Here we look at 13 crystals that contain gallium. For each one, the table gives the density, volume per atom and band gap, calculated with r2SCAN using VASP.

```
crystal       structure  density (g/cm³)  volume per atom (Å³)  band gap (eV)
Ga4SbAs3            R3m              5.4                 24.26           0.00
Li2Mn3GaO8         R-3m              4.6                  9.61           0.00
Ga6Sb5P              Cm              5.4                 27.32           0.00
SrGa2Pd2         I4/mmm              7.2                 20.19           0.00
Ba3Sr3GaBiO2      P-4m2              5.5                 29.58           0.00
TiGa3N4           Pm-3m              6.7                  9.68           0.00
GaIn2Te3           C2/m              6.6                 28.74           0.00
Ga6As4PN             Pm              5.2                 20.15           0.00
Ga7InN8            Cmmm              7.5                  9.87           0.61
GaCuS2            P-4m2              4.4                 18.56           0.89
Y2Ga3N5          I4/mmm              6.3                 11.96           0.90
CaLi3GaTe4        P-43m              4.0                 29.88           0.97
YAl2GaN4           C2/m              5.5                 10.22           2.33
```

If we compare the density with the volume per atom, no clear pattern appears. Knowing one of them here does not tell us much about the other. To find the density, we divide the mean atomic mass by the volume per atom. If the mass is given in u and the volume in Å³, we then multiply by 1.6605 to obtain g/cm³. The volume per atom spans a range from 9.61 Å³ for Li2Mn3GaO8 up to 29.88 Å³ for CaLi3GaTe4. These are the smallest and largest values in the table.